Computed minimum direct gaps of crystals of space group I4_1/amd

For 10 crystals of space group I4_1/amd, minimum direct gaps were computed with GLLB-SC, using GPAW 26.7.0, and are collected below. For the structures, a prior PBE relaxation was used. The column for mean atomic mass is fixed by each formula and was not calculated.

| crystal | mean atomic mass (u) | minimum direct gap (eV) |
|---|---|---|
| HfO2 | 70 | 7.8 |
| SrCu2O2 | 49 | 3.3 |
| ZrSnO4 | 46 | 5.0 |
| ZrO2 | 41 | 7.3 |
| CaCu2O2 | 40 | 3.1 |
| LiInO2 | 38 | 4.2 |
| YAlN2 | 36 | 3.0 |
| SnSiO4 | 35 | 4.3 |
| ZrSiO4 | 31 | 8.3 |
| TiO2 | 27 | 4.5 |

For this set, mean atomic mass shows no obvious dependence on minimum direct gap.